## Calculated volume per atom, minimum direct gap and density of crystals that contain aluminium

For 13 crystals that contain aluminium we calculated the volume per atom, minimum direct gap and density with RPBE, running SIESTA 5.4.2, and the results are summarised below. The mean atomic mass column is derived from the formula and is not a result of the runs.

| crystal | structure | volume per atom (Å³) | minimum direct gap (eV) | density (g/cm³) | mean atomic mass (u) |
|---|---|---|---|---|---|
| VAlCd4O8 | P2/m | 12.38 | 0.5 | 6.3 | 46.83 |
| Ga3AlN4 | P3m1 | 11.78 | 2.1 | 5.1 | 36.52 |
| YAlO3 | R-3c | 10.60 | 5.0 | 5.1 | 32.78 |
| ScAlGaN3 | Imm2 | 10.23 | 2.0 | 5.0 | 30.61 |
| AlCuO2 | R-3m | 10.51 | 2.6 | 4.8 | 30.63 |
| Al5AgSe8 | F-43m | 23.25 | 0.3 | 4.5 | 62.47 |
| Ga3AlAs4 | P3m1 | 24.99 | 0.3 | 4.5 | 66.98 |
| Al2O3 | R-3c | 8.87 | 5.7 | 3.8 | 20.39 |
| ScAlN2 | Pna2_1 | 12.57 | 3.1 | 3.3 | 24.99 |
| Al2AsP | P-4m2 | 22.77 | 1.6 | 2.9 | 39.96 |
| AlF3 | R-3c | 12.20 | 7.3 | 2.9 | 20.99 |
| AlBP2 | P3m1 | 16.53 | 1.3 | 2.5 | 24.93 |
| LiAlO2 | P4_12_12 | 11.11 | 4.5 | 2.5 | 16.48 |

Crystals with a larger minimum direct gap tend to have a smaller volume per atom. One exception is AlF3, whose minimum direct gap of 7.3 eV is larger than the 2.0 eV of ScAlGaN3, whilst its volume per atom, 12.20 Å³, is larger than 10.23 Å³. The mean volume per atom is 10.69 Å³ for the 5 crystals that contain oxygen and 16.79 Å³ for the others.

As is usual with RPBE, volumes come out a little large and densities a little low.